I ran revPBE calculations in SIESTA for 6 crystals of space group I-4. The table gives their band gap, effective electron mass and lattice parameter a.

| crystal | band gap (eV) | electron mass (mₑ) | a (Å) |
|---|---|---|---|
| GaInCdSe4 | 1.17 | 0.14 | 5.949 |
| SnCO4 | 2.44 | 0.68 | 4.880 |
| SnSiO4 | 3.04 | 0.73 | 5.263 |
| ZrZnCu2S4 | 1.14 | 0.66 | 5.509 |
| ZrHfGe2O8 | 3.63 | 0.74 | 4.941 |
| GeSnO4 | 2.55 | 0.63 | 5.456 |

ZrHfGe2O8 has the largest band gap in the table, at 3.63 eV. ZrZnCu2S4 has the smallest, at 1.14 eV. Crystals with a larger band gap mostly have a larger effective electron mass as well. It is a tendency, not a strict rule. GaInCdSe4 is one case that doesn't fit. Its band gap of 1.17 eV is larger than the 1.14 eV of ZrZnCu2S4. Its effective electron mass of 0.14 mₑ is smaller than the 0.66 mₑ of ZrZnCu2S4.